All entries are calculated values: the transverse speed of sound, volume per atom and elastic constant C11 of 9 crystals of space group P3m1, computed with PET-OMat-S using UPET 0.3.1.

```
crystal      transverse speed of sound (km/s)  volume per atom (Å³)  C11 (GPa)
Mg4SiGeO8                                4.06                11.092        152
Al3CoCu                                  4.01                14.212        215
Ni3PtSiGe                                2.14                12.334        286
In2Ni2Au                                 1.77                17.427        146
Ta2CrMoN4                                1.76                12.161        251
MgCd2Te3                                 1.59                35.728         56
MgZn2Hg3Te6                              1.54                34.066         56
ZnCrSe2                                  1.53                24.076         71
InCuSn                                   0.88                21.857         52
```

The elastic constant C11 ranges from 52 GPa for InCuSn to 286 GPa for Ni3PtSiGe. A larger volume per atom is, for most entries, accompanied by a lower elastic constant C11. This does not apply to every pair. Ni3PtSiGe has a larger volume per atom than Mg4SiGeO8 (12.334 Å³ and 11.092 Å³) and nevertheless a higher elastic constant C11 (286 GPa and 152 GPa). For the crystals that contain magnesium, 3 in number, the elastic constant C11 averages 88 GPa. The others average 170 GPa.